Films with (010) faces and their calculated ionisation energy and minimum direct gap

Calculations with HSE06@PBE in GPAW provide the ionisation energy and minimum direct gap of the 6 films with (010) faces compiled below. The calculations used structures previously relaxed with PBE.

| crystal | crystal structure | film | ionisation energy (eV) | minimum direct gap (eV) |
|---|---|---|---|---|
| Ga2Se3(010) | Cc | 6.0 Å | 6.2 | 2.5 |
| HfSnO4(010) | Cmmm | 13.8 Å | 8.7 | 3.5 |
| BaS2(010) | C2/c | 9.6 Å | 5.0 | 2.8 |
| YTaO4(010) | P2/c | 16.6 Å | 8.8 | 6.2 |
| SnPb2S3(010) | P2_1/m | 6.3 Å | 4.7 | 1.2 |
| GeSnO4(010) | P2_1/c | 9.4 Å | 9.4 | 3.1 |

- Among the entries, the largest minimum direct gap belongs to YTaO4(010), at 6.2 eV, and the smallest to SnPb2S3(010), at 1.2 eV.
- A larger minimum direct gap generally goes with a higher ionisation energy in this set.
- The tendency does not hold for HfSnO4(010) relative to GeSnO4(010): with 3.5 eV against 3.1 eV, HfSnO4(010) has the larger minimum direct gap, but its ionisation energy of 8.7 eV is lower than that of GeSnO4(010), 9.4 eV.
- Averaged over the 3 crystals that contain oxygen, the minimum direct gap is 4.3 eV. For the remaining crystals, the mean is 2.2 eV.